Calculated formation energy, mean nearest-neighbour distance and density of crystals that contain selenium

For 18 crystals that contain selenium, the formation energy, mean nearest-neighbour distance and density were calculated with LDA using SIESTA 5.4.2. The results are given in the table. Mean atomic masses were computed from the formula of each crystal and are not results of the calculations.

| crystal | formation energy (eV/atom) | mean nearest-neighbour distance (Å) | mean atomic mass (u) | density (g/cm³) |
|---|---|---|---|---|
| GeSnSeS3 (Pm) | -0.41 | 2.4944 | 61.08 | 4.8 |
| AlAgSe2 (I-42d) | -0.55 | 2.4391 | 73.20 | 5.2 |
| Ga4TeSe2S (R3m) | -0.51 | 2.4482 | 74.56 | 5.1 |
| ZrTiSe4 (P-4m2) | -0.98 | 2.6044 | 75.83 | 5.8 |
| Ga4Te2SeS (P3m1) | -0.43 | 2.4782 | 80.64 | 5.2 |
| CuRh2Se4 (spinel) | -0.30 | 2.4029 | 83.61 | 7.2 |
| Cd2SeS (R3m) | -0.61 | 2.5274 | 83.96 | 5.4 |
| NbSn2Se6 (C2/m) | -0.49 | 2.6389 | 89.35 | 6.3 |
| Cu2SeI2 (Pmmm) | -0.12 | 2.4267 | 91.97 | 5.3 |
| GeTeSe (P3m1) | -0.05 | 2.6956 | 93.07 | 6.4 |
| Ge4SnTe4Se (P4mm) | 0.09 | 2.8416 | 99.86 | 6.1 |
| CdHgSeS (Ima2) | -0.42 | 2.5488 | 106.01 | 6.7 |
| GaAuSe2 (P-6m2) | 0.17 | 2.5279 | 106.16 | 6.9 |
| Ge2Bi2Se5 (P-3m1) | -0.34 | 2.8281 | 106.45 | 7.0 |
| CdPb5Se2S4 (Amm2) | -0.54 | 2.7389 | 119.55 | 8.0 |
| Hg5SeS4 (I-4m2) | -0.33 | 2.5389 | 121.02 | 7.9 |
| Sn3Pb4Se7 (R3m) | -0.54 | 3.0016 | 124.12 | 7.5 |
| Hg2SeS (P3m1) | -0.28 | 2.5559 | 128.05 | 8.0 |

With some exceptions, the crystals with a higher density are also those with a higher mean atomic mass. Compared with Ge4SnTe4Se, CuRh2Se4 has a higher density (7.2 g/cm³ against 6.1 g/cm³) and nevertheless a lower mean atomic mass (83.61 u against 99.86 u). The lower density of Ge4SnTe4Se relative to CuRh2Se4 despite its heavier atoms is explained by the volume per atom: 27.40 Å³ for Ge4SnTe4Se and 19.24 Å³ for CuRh2Se4.